Calculations with HSE06 in the unnamed plane-wave code give the density of states near the Fermi level and work function of 15 films that contain nickel, collected in the table below. The structures themselves come from an earlier relaxation with r2SCAN.

```
crystal             crystal structure    film  DOS within 0.2 eV of the Fermi level (states/eV per atom)  work function (eV)
Nb2Ni(100)                     I4/mcm   6.2 Å                                                       0.86                 3.5
Sc5NiAg4(110)                  P4/mmm   6.9 Å                                                       0.74                 3.4
HfGaNi(10-10)                   P-62m   5.9 Å                                                       0.66                 4.1
Ni4Mo(100)                       I4/m   8.5 Å                                                       0.51                 4.8
ZrNi2Si2(100)                  I4/mmm   5.6 Å                                                       0.51                 4.6
Al3Ni2(11-20)                   P-3m1   4.0 Å                                                       0.49                 4.6
NbNi4P2(001)                 P4_2/mnm   5.3 Å                                                       0.48                 4.7
Nb2Al3Ni(10-10)              P6_3/mmc   8.9 Å                                                       0.42                 4.1
Ni3Ge(311)                 Cu3Au type   4.3 Å                                                       0.41                 4.7
Ni3Si(311)                 Cu3Au type   4.2 Å                                                       0.40                 4.9
MgGa3Ni4(10-10)                  R-3m   5.9 Å                                                       0.37                 4.0
NiPdSn4(101)                   P4/mmm  14.6 Å                                                       0.35                 4.3
Al4Ni5Cu(101)                  P4/mmm  11.3 Å                                                       0.35                 4.2
NbAl5Ni2(100)                  I4/mmm   5.9 Å                                                       0.26                 4.5
Ti2CoNi2Si4(11-20)               P3m1   5.8 Å                                                       0.26                 4.4
```

Ni3Si(311) tops the list for work function with 4.9 eV, while Sc5NiAg4(110) comes last with 3.4 eV. Whatever connection there may be between density of states near the Fermi level and work function, it does not show up in these numbers. Among the 3 crystals that contain silicon, the mean work function is 4.6 eV. For all the others it is 4.2 eV.